# Calculated volume per atom and formation energy of crystals that contain strontium

My calculations with PBE in GPAW gave the volume per atom and formation energy of the 8 crystals that contain strontium shown in the table. The mean atomic mass follows from the formula of each crystal and was not obtained from the calculations.

| crystal | structure | volume per atom (Å³) | mean atomic mass (u) | formation energy (eV/atom) |
|---|---|---|---|---|
| BaSrIn6 | Fm-3m | 30.20 | 114.2 | −0.288 |
| SrSn2Pb | P4/mmm | 30.04 | 133.1 | −0.364 |
| K5Sr2Sb3 | I4/mmm | 42.47 | 73.6 | −0.617 |
| Sr2ZrHfS6 | P-3m1 | 25.02 | 63.7 | −1.680 |
| SrCaCo2O4 | P4/mmm | 12.56 | 38.7 | −1.798 |
| Sr2ScBiO6 | P4/mmm | 14.55 | 52.5 | −2.329 |
| Sr2ZrSnO6 | P4/mmm | 14.13 | 48.1 | −2.725 |
| Ba3SrNb2O9 | P-3m1 | 16.10 | 55.3 | −2.896 |

As far as I can see, the mean atomic mass tends to be higher where the volume per atom is larger, with some exceptions. For K5Sr2Sb3 and SrSn2Pb, the relation is reversed. The volume per atom of K5Sr2Sb3 is larger (42.47 Å³ against 30.04 Å³), but its mean atomic mass is lower (73.6 u against 133.1 u). The 4 crystals that contain oxygen have a mean volume per atom of 14.34 Å³, while the others have a mean of 31.93 Å³.